For 8 crystals of space group R-3, the band gaps were obtained from PBE calculations carried out with CP2K, and the results are collected in the following table. Before the calculations, the structures were relaxed with PBEsol. Unlike the other columns, the mean atomic mass is determined by the formula alone and was not calculated.

```
crystal   band gap (eV)  mean atomic mass (u)
KTaO3              4.61                 53.61
Al6Ru              0.00                 37.57
MgNi4S6            0.00                 41.04
Li2TaVO6           1.43                 34.18
MnNiO3             0.00                 32.33
ZrCu2WO6           0.51                 49.81
NaTaO3             4.78                 50.39
LiTaO3             4.55                 47.18
```

As a rule, those crystals whose mean atomic mass is higher also have a band gap that is larger. Not every crystal fits. MgNi4S6 has a higher mean atomic mass than Li2TaVO6 (41.04 u against 34.18 u), but a smaller band gap (0.00 eV against 1.43 eV). The sequence LiTaO3 4.55 eV, NaTaO3 4.78 eV, KTaO3 4.61 eV shows no steady trend in the band gap down the group. With mean atomic masses of 49.81 u and 50.39 u, ZrCu2WO6 and NaTaO3 are almost alike in this respect, whereas their band gaps, 0.51 eV and 4.78 eV, are clearly apart. For the 4 crystals that contain tantalum, the band gap averages 3.84 eV. The other crystals have a mean value of 0.13 eV.